## Table: formation energy, density and volume per atom for crystals that contain niobium

The table below lists the formation energy, density and volume per atom of 6 crystals that contain niobium, all calculated with PBEsol in VASP.

| crystal | structure | formation energy (eV/atom) | density (g/cm³) | volume per atom (Å³) |
|---|---|---|---|---|
| SrNb2O6 | P4/mmm | -2.961 | 5.0 | 13.6 |
| LiScNbBiO6 | Pm | -2.505 | 5.6 | 13.3 |
| Zr3NbO8 | P-4m2 | -3.266 | 6.3 | 10.9 |
| TaNb2P3 | P3m1 | -0.161 | 6.8 | 18.8 |
| KNb2BiO6 | I-42m | -2.240 | 6.9 | 12.8 |
| ZrTa3Nb2Sn2 | Pmm2 | -0.144 | 11.7 | 18.7 |

The volume per atom and the formation energy mostly rise together here, with a few crystals out of step. An exception to watch for is SrNb2O6. Its volume per atom of 13.6 Å³ is above the 12.8 Å³ of KNb2BiO6, and still its formation energy (-2.961 eV/atom) is lower than that of KNb2BiO6 (-2.240 eV/atom). The volume per atom ranges from 10.9 Å³ for Zr3NbO8 up to 18.8 Å³ for TaNb2P3.